Band gap, longitudinal speed of sound and transverse speed of sound of crystals that contain phosphorus

This table contains 6 crystals that contain phosphorus with their band gap, longitudinal speed of sound and transverse speed of sound, calculated with PBE in GPAW.

\begin{tabular}{lrrr}
\hline
crystal & band gap (eV) & longitudinal speed of sound (km/s) & transverse speed of sound (km/s) \\
\hline
Al2PN (Pmc2\_1) & 0.562 & 8.79 & 4.88 \\
B3SbP2 (Imm2) & 0.595 & 8.37 & 5.40 \\
Nb2BP (P6\_3/mmc) & 0.000 & 7.68 & 4.57 \\
LaP (rock salt) & 0.000 & 5.10 & 2.96 \\
Ga4As3P (Pmm2) & 0.426 & 5.07 & 2.97 \\
In3SbAsP (Imm2) & 0.000 & 3.90 & 2.17 \\
\hline
\end{tabular}

In most cases, the higher the transverse speed of sound, the larger the band gap. The tendency does not hold for Nb2BP compared with Ga4As3P. Although Nb2BP has the higher transverse speed of sound (4.57 km/s, against 2.97 km/s for Ga4As3P), its band gap of 0.000 eV is smaller than the 0.426 eV of Ga4As3P. LaP and Ga4As3P have nearly the same transverse speed of sound (2.96 km/s and 2.97 km/s) but clearly different band gap (0.000 eV and 0.426 eV).